The table below gives the net spin moments per atom of 9 crystals of two elements, calculated with PBE in FLEUR. Keep in mind that the structures were not relaxed with the same method: the relaxation was done with PBEsol. Do not confuse the mean atomic mass with the calculated values. It is taken from the formula.

```
crystal              mean atomic mass (u)  net moment per atom (μB)
EuAl4 (I4/mmm)                      51.98                       1.4
ZrMn2 (cubic Laves)                 67.03                       0.5
Fe3N4 (Fd-3m)                       31.94                       0.4
FeF2 (rutile)                       31.28                       0.0
ScV (CsCl type)                     47.95                       1.6
MnZn3 (Cu3Au type)                  62.77                       0.6
CoCu2 (fluorite)                    62.01                       0.5
CeP (rock salt)                     85.55                       0.2
MnCo7 (P4/mmm)                      58.43                       1.4
```

The net spin moment per atom and the mean atomic mass of these crystals do not follow each other in any clear way. The net spin moment per atom runs from 0.0 μB for FeF2 up to 1.6 μB for ScV.